We calculate outward shift of the neighbours, maximum shift of a host atom and defect formation energy for 8 point defects in crystals that contain silicon with PET-OMat-S, using UPET 0.3.1, and list them below.

| crystal | crystal structure | defect | mean outward shift of neighbours (Å) | max. shift of a host atom (Å) | defect formation energy (eV) |
|---|---|---|---|---|---|
| Si7Sn3 | R3m | Sn vacancy (site 1 of 3), cell of 29 atoms | −0.5 | 0.576 | 2.8 |
| Si2Ge3SnN8 | R3m | N vacancy (next to 3 Ge and 1 Sn), cell of 27 atoms | 0.0 | 0.337 | 0.9 |
| CaNi4Si2Pb | P-6m2 | Si-on-Pb antisite, cell of 32 atoms | −0.2 | 0.281 | −0.2 |
| CoPtSi2 | Pmn2_1 | Co-on-Si antisite (site 1 of 2), cell of 32 atoms | 0.0 | 0.184 | 2.1 |
| TiPtSi2 | Pm | Pt-on-Ti antisite (site 2 of 4), cell of 32 atoms | 0.0 | 0.140 | −0.6 |
| Si2GeN4 | Pm | Ge-on-Si antisite (site 1 of 4), cell of 28 atoms | 0.1 | 0.084 | 2.3 |
| SiC | R3m | C vacancy (site 4 of 5), cell of 39 atoms | 0.1 | 0.056 | 3.5 |
| Si2Ge5Sn | R3m | Si-on-Ge antisite (site 4 of 5), cell of 32 atoms | 0.0 | 0.046 | 0.1 |

Sorting by maximum shift of a host atom roughly reverses the order by outward shift of the neighbours: the larger the maximum shift of a host atom, the smaller the outward shift of the neighbours, on the whole. Compare the Ge-on-Si antisite in Si2GeN4 with the Si-on-Ge antisite in Si2Ge5Sn: the maximum shift of a host atom of the Ge-on-Si antisite in Si2GeN4 is larger at 0.084 Å (against 0.046 Å), but its outward shift of the neighbours of 0.1 Å is larger than the 0.0 Å of the Si-on-Ge antisite in Si2Ge5Sn. The mean maximum shift of a host atom is 0.320 Å for the 3 crystals that contain tin and 0.149 Å for all others. Of all entries, the Sn vacancy in Si7Sn3 has the largest maximum shift of a host atom, 0.576 Å, and the Si-on-Ge antisite in Si2Ge5Sn the smallest, 0.046 Å.

The defects are neutral. Their energies refer to atoms exchanged with the pure elements.